Formation energy and band gap computed for a set of crystals of space group R3

Listed below are 21 crystals of space group R3 with their formation energy and band gap, all calculated with PBE using VASP.

| crystal | formation energy (eV/atom) | band gap (eV) |
|---|---|---|
| Pt4Bi5P3 | -0.2656 | 0.00 |
| Co4SiGe3 | -0.2868 | 0.00 |
| Cr3FeSi4 | -0.3379 | 0.00 |
| AlGa5As6 | -0.3600 | 0.39 |
| Pt4SiGe3 | -0.3712 | 0.00 |
| HfAg2WS6 | -0.5020 | 0.26 |
| Al3GaPd4 | -0.8381 | 0.00 |
| CoNi3O6 | -0.8658 | 0.00 |
| Al3GaS6 | -0.8871 | 1.86 |
| NaLiNbVS6 | -0.9093 | 0.71 |
| FeRuSb2O6 | -1.0473 | 0.00 |
| AlRuBi2O6 | -1.4642 | 0.00 |
| Li5AuCl6 | -1.5339 | 2.66 |
| BaCo2AsPO8 | -1.7421 | 0.00 |
| MgZnGe2O6 | -1.8454 | 2.72 |
| LaTiRu2O6 | -1.9974 | 0.00 |
| ScBBi2O6 | -2.0337 | 2.98 |
| MgTi2GeO6 | -2.5606 | 1.70 |
| Mg2HfSiO6 | -2.9110 | 4.85 |
| LuScAl2O6 | -3.2455 | 4.70 |
| CaSc2ZrO6 | -3.4071 | 4.30 |

The formation energy tends to fall as the band gap rises across the table. Compared with LaTiRu2O6, Al3GaS6 goes against the tendency. Its band gap is larger (1.86 eV against 0.00 eV), but its formation energy is higher (-0.8871 eV/atom against -1.9974 eV/atom). The tendency likewise fails for AlGa5As6 and FeRuSb2O6. With 0.39 eV, AlGa5As6 exceeds FeRuSb2O6 (0.00 eV) in band gap, yet the formation energy of AlGa5As6 (-0.3600 eV/atom) is higher than that of FeRuSb2O6 (-1.0473 eV/atom).

Band gaps calculated with PBE are usually smaller than measured ones.